Calculated shear modulus, transverse speed of sound and formation energy of crystals that contain niobium

Below are calculated values of shear modulus, transverse speed of sound and formation energy for 9 crystals that contain niobium. All calculations used PET-OMat-S in UPET.

| crystal | structure | shear modulus (GPa) | transverse speed of sound (km/s) | formation energy (eV/atom) |
|---|---|---|---|---|
| Ta3Nb5N8 | P3m1 | 215 | 4.525 | -1.166 |
| Nb4VC2N3 | Cm | 132 | 4.205 | -0.787 |
| Nb4AlN5 | C2/m | 122 | 4.065 | -0.992 |
| HfTa2NbN4 | Pmm2 | 207 | 4.028 | -1.280 |
| TaNbCN | P4/mmm | 133 | 3.451 | -0.771 |
| TaNb4C5 | Amm2 | 85 | 3.130 | -0.155 |
| TaNb2MoAs8 | Pm | 78 | 3.115 | -0.401 |
| HfNbN | P4/nmm | 100 | 2.999 | -1.159 |
| NbCoSi2 | P4/mmm | 49 | 2.767 | -0.282 |

Sorting by shear modulus shows a tendency: a higher shear modulus is usually paired with a higher transverse speed of sound. One exception is HfTa2NbN4 against Nb4VC2N3: HfTa2NbN4 has the higher shear modulus (207 GPa against 132 GPa), yet its transverse speed of sound is lower (4.028 km/s against 4.205 km/s). The 6 crystals that contain nitrogen have a mean transverse speed of sound of 3.879 km/s. The others average 3.004 km/s. The transverse speed of sound ranges from 2.767 km/s for NbCoSi2 to 4.525 km/s for Ta3Nb5N8.